### Crystals of space group P6_3mc: net spin moments per atom

Using VASP 6.6.1 and r2SCAN, I worked out the net spin moments per atom of 9 crystals of space group P6_3mc. The results are gathered in the table. All structures were first relaxed with PBEsol, and the calculations start from those. Unlike the other values, the mean atomic mass comes straight from the chemical formula.

```json
[
  {"crystal": "NdAuSn", "mean atomic mass (u)": 153.3, "net moment per atom (μB)": 1.115},
  {"crystal": "CeHgSn", "mean atomic mass (u)": 153.1, "net moment per atom (μB)": 0.455},
  {"crystal": "CeCuSn", "mean atomic mass (u)": 107.5, "net moment per atom (μB)": 0.337},
  {"crystal": "NdAgSn", "mean atomic mass (u)": 123.6, "net moment per atom (μB)": 1.117},
  {"crystal": "CeAuSn", "mean atomic mass (u)": 151.9, "net moment per atom (μB)": 0.346},
  {"crystal": "Hf2MoC3", "mean atomic mass (u)": 81.5, "net moment per atom (μB)": 0.177},
  {"crystal": "Ti3VO8", "mean atomic mass (u)": 26.9, "net moment per atom (μB)": 0.083},
  {"crystal": "CdCu2O3", "mean atomic mass (u)": 47.9, "net moment per atom (μB)": 0.325},
  {"crystal": "CeAgSn", "mean atomic mass (u)": 122.2, "net moment per atom (μB)": 0.349}
]
```

I see a general tendency for the mean atomic mass to be higher when the net spin moment per atom is larger. It is a tendency, not a law. NdAgSn and CeHgSn break the pattern. With 1.117 μB, NdAgSn has the larger net spin moment per atom (against 0.455 μB for CeHgSn), while its mean atomic mass of 123.6 u is lower than the 153.1 u of CeHgSn. Down the group, the net spin moment per atom changes without a consistent direction: CeCuSn 0.337 μB, CeAgSn 0.349 μB, CeAuSn 0.346 μB. The net spin moments per atom range from 0.083 μB for Ti3VO8 up to 1.117 μB for NdAgSn.